**Calculated distance to the site's neighbours and change in volume per atom of point defects in crystals that contain hafnium**

The table lists the distance to the site's neighbours and change in volume per atom of 17 point defects in crystals that contain hafnium, as calculated with PBE in CP2K.

\begin{tabular}{lrrrr}
\hline
crystal & crystal structure & defect & mean distance to neighbours (Å) & change in volume (\%) \\
\hline
HfSn3S8 & R-3m & 12.5\% Cl & 2.8306 & 3.6 \\
HfWO4 & Cmmm & 25\% Sb, −1\% biaxial strain in the (001) plane & 2.2694 & 2.8 \\
ZrHf5N6 & P2/m & 16.7\% C & 2.2660 & 1.3 \\
HfTiN2 & P4/mmm & Cl-doped, +2\% biaxial strain in the (001) plane, cell of 32 atoms & 2.4388 & 1.2 \\
Hf2CN & R-3m & 25\% Zr, −0.5\% biaxial strain in the (0001) plane & 2.3382 & 0.9 \\
Hf4Co7Ge6 & Im-3m & 25\% Zr & 2.8115 & 0.5 \\
Hf4Nb2CN5 & P-3m1 & 20\% O & 2.3036 & 0.4 \\
HfTiBN & R3m & 14.3\% C & 2.2459 & 0.4 \\
HfGeO4 & Cmmm & 25\% F, −0.8\% biaxial strain in the (010) plane & 2.0860 & 0.3 \\
Zr3HfTi2N6 & Amm2 & 8.33\% O & 2.3306 & 0.2 \\
Hf2TiC3 & P2/m & 25\% Sc & 2.3367 & 0.2 \\
Hf2Ag & I4/mmm & 25\% Sc & 3.0960 & 0.0 \\
Hf3Ge2 & P4/mbm & As-doped, cell of 30 atoms & 2.8000 & -0.1 \\
HfNb3Al2C2 & P3m1 & 25\% Ga & 3.0206 & -0.2 \\
ZrHfAl4C5 & R3m & 6.67\% N & 2.0543 & -0.8 \\
Hf2GaSb3 & P-4m2 & 12.5\% W & 2.9366 & -1.7 \\
HfC & rock salt & 25\% Nb & 2.2992 & -2.6 \\
\hline
\end{tabular}

For HfSn3S8 with 12.5% Cl a change in volume per atom of 3.6 % was obtained, the largest in the set, and for HfC with 25% Nb one of −2.6 %, the smallest. No clear relation between the change in volume per atom and the distance to the site's neighbours is seen in this table.